**Table of minimum direct gaps for crystals that contain scandium**

Here are 16 crystals that contain scandium with their minimum direct gaps, calculated with HSEsol using VASP. For the geometries, I used structures relaxed with PBE. The average atomic mass column needs no calculation beyond the formula itself.

```
crystal,structure,mean atomic mass (u),minimum direct gap (eV)
Sc2AlN3,I4/mmm,26,1.42
YScO3,P2/m,36,5.45
Sc2HfGeO7,Cmc2_1,41,3.38
Sc2InN3,Immm,41,2.81
ScAlN2,Pna2_1,25,4.40
ScN,rock salt,29,1.96
ScPtSb,half-Heusler,121,1.10
Sc3InN4,P4/mmm,38,1.33
LaScB2O6,R-3,30,6.69
La2LuScO6,P3m1,59,5.29
Sc2AlN3,P-3m1,26,3.00
ScGa3N4,P-6m2,39,1.97
LaLu2ScO6,P3m1,63,5.39
LaScAl2O6,P3m1,33,4.37
ScAlBi2O6,P-6m2,59,2.65
Sc2InN3,I4/mmm,41,1.60
```

The largest minimum direct gap belongs to LaScB2O6 (6.69 eV), while ScPtSb has the smallest (1.10 eV). No clear link shows up between the minimum direct gap and the mean atomic mass in this set. The 4 crystals that contain lanthanum have a mean minimum direct gap of 5.44 eV, and the others one of 2.59 eV.